### Films that contain germanium: surface energy and mean nearest-neighbour distance

This table shows the surface energy and mean nearest-neighbour distance of 14 films that contain germanium. None of the values is measured: all were calculated in MACE with MACE-MPA-0.

| crystal | crystal structure | film | surface energy (J/m²) | mean nearest-neighbour distance (Å) |
|---|---|---|---|---|
| MgGeN2(010) | Pna2_1 | 10.0 Å | 1.808 | 1.8962 |
| InAgGe2O6(11-20) | R-3 | 10.4 Å | 0.415 | 1.9171 |
| CoRuSiGe(001) | P2_1 | 4.7 Å | 1.702 | 2.3124 |
| Ni2SiGe(110) | Pmm2 | 9.0 Å | 0.803 | 2.3559 |
| NiPdGe2(010) | P2_1/m | 3.6 Å | 0.894 | 2.3806 |
| Ti2Ni2SiGe(100) | Pmn2_1 | 7.4 Å | 2.238 | 2.3891 |
| NiPdSiGe(110) | Pmm2 | 4.6 Å | 0.697 | 2.4794 |
| AgIrGe2(100) | Pmn2_1 | 7.4 Å | 0.709 | 2.4972 |
| ZnCoRuGe(110) | F-43m | 8.2 Å | 1.388 | 2.5004 |
| Ti2CoAuGe2(100) | Pmn2_1 | 5.7 Å | 1.606 | 2.5027 |
| WSiGe(100) | I4mm | 8.1 Å | 2.258 | 2.5806 |
| MoSiGe(100) | Cmmm | 9.3 Å | 1.532 | 2.5998 |
| LiAg2Ge(110) | Heusler | 6.8 Å | 0.697 | 2.7117 |
| NaAlGe(100) | P4/nmm | 8.4 Å | 0.621 | 2.7414 |

Knowing the mean nearest-neighbour distance of a crystal here tells us little about its surface energy. Ni2SiGe(110) and Ti2Ni2SiGe(100) have nearly the same mean nearest-neighbour distance (2.3559 Å and 2.3891 Å), but clearly different surface energies: 0.803 J/m² and 2.238 J/m².